This covers 8 films with (100) faces. For each one the table gives density of states near the Fermi level, work function and surface energy, calculated with PBEsol in GPAW.

| crystal | crystal structure | film | DOS within 0.2 eV of the Fermi level (states/eV per atom) | work function (eV) | surface energy (J/m²) |
|---|---|---|---|---|---|
| Co6Ir(100) | C2/m | 12.4 Å | 1.2 | 4.8 | 2.59 |
| HfNi4W(100) | C2/m | 11.7 Å | 0.7 | 5.0 | 2.62 |
| NbWGe4(100) | C2/m | 12.5 Å | 0.6 | 4.3 | 1.65 |
| HfSi(100) | Pnma | 10.3 Å | 0.5 | 2.9 | 2.69 |
| NiCuAgSn(100) | Pmn2_1 | 6.5 Å | 0.5 | 4.6 | 1.17 |
| Pd2SiGe(100) | Pmn2_1 | 5.2 Å | 0.4 | 4.6 | 1.40 |
| Hf6CN5(100) | C2/m | 13.5 Å | 0.3 | 2.3 | 1.57 |
| K2Au3(100) | Immm | 9.7 Å | 0.2 | 3.0 | 0.45 |

There is a rough trend. A larger work function mostly comes with a higher density of states near the Fermi level. Compare NiCuAgSn(100) with NbWGe4(100). NiCuAgSn(100) has a larger work function (4.6 eV against 4.3 eV). Its density of states near the Fermi level, though, is lower: 0.5 states/eV per atom against 0.6 states/eV per atom. The highest density of states near the Fermi level in the table belongs to Co6Ir(100) (1.2 states/eV per atom). The lowest belongs to K2Au3(100) (0.2 states/eV per atom).